**Calculated elastic constant C11 and volume per atom for crystals of two elements**

The table below lists the elastic constant C11 and volume per atom of 8 crystals of two elements. All values were calculated with AM05 in VASP 6.6.1.

| crystal | C11 (GPa) | volume per atom (Å³) |
|---|---|---|
| HgSe (zinc blende) | 59 | 29.344 |
| K2O (antifluorite) | 64 | 21.884 |
| SiO2 (P3_221) | 80 | 13.378 |
| MgS (wurtzite) | 84 | 22.723 |
| BAs (zinc blende) | 277 | 13.612 |
| AlIr (CsCl type) | 336 | 13.317 |
| CoPt3 (Cu3Au type) | 373 | 13.921 |
| CaB6 (Pm-3m) | 439 | 10.081 |

The crystal with the largest volume per atom is HgSe (29.344 Å³), and the one with the smallest volume per atom is CaB6 (10.081 Å³). There is a tendency in the table: where the elastic constant C11 is higher, the volume per atom is usually smaller. It is a tendency, not a strict law, so some crystals may not follow it. One exception is given by CoPt3 and SiO2, with values of elastic constant C11 of 373 GPa and 80 GPa and values of volume per atom of 13.921 Å³ and 13.378 Å³. Here the crystal with the higher elastic constant C11, CoPt3, has the larger volume per atom.